# Computed lattice parameter c, mean nearest-neighbour distance and formation energy for a set of crystals of space group Immm that contain selenium

The lattice parameter c, mean nearest-neighbour distance and formation energy in this table belong to 10 crystals of space group Immm that contain selenium and result from calculations with PBE in the unnamed code. Note the difference in origin: the calculations give the other values, while the formula gives the mean atomic mass.

```
crystal     c (Å)  mean nearest-neighbour distance (Å)  formation energy (eV/atom)  mean atomic mass (u)
Li2PdSe2    11.72                                 2.50                     -0.8022                  55.6
Ge3Se2S     11.85                                 2.77                     -0.2071                  68.0
Zr2TiSe6    12.78                                 2.74                     -0.9152                  78.2
Cd3Se2S     12.02                                 2.79                     -0.4905                  87.9
Sn3Se2S     12.70                                 2.97                     -0.4218                  91.0
MgPb2TeSe2  13.05                                 2.97                     -0.6595                 120.7
ZnPb2TeSe2  12.92                                 2.93                     -0.3836                 127.6
Pb3Se2S     13.04                                 3.05                     -0.5604                 135.3
CdPb2TeSe2  13.08                                 3.02                     -0.4559                 135.4
HgPb2TeSe2  13.15                                 3.06                     -0.3233                 150.1
```

The lattice parameter c is largest for HgPb2TeSe2, at 13.15 Å, and smallest for Li2PdSe2, at 11.72 Å. As the mean atomic mass rises, the lattice parameter c tends to rise too.

Compare Cd3Se2S and Zr2TiSe6: the mean atomic mass is 87.9 u for Cd3Se2S and 78.2 u for Zr2TiSe6, while the lattice parameter c is 12.02 Å and 12.78 Å. So Cd3Se2S has the higher mean atomic mass but a smaller lattice parameter c. Averaged over the 5 crystals that contain lead, the lattice parameter c comes to 13.05 Å. The other crystals give a mean of 12.21 Å. Take the series Ge3Se2S 11.85 Å, Sn3Se2S 12.70 Å, Pb3Se2S 13.04 Å: one element moves down its group, and the lattice parameter c goes up at every step.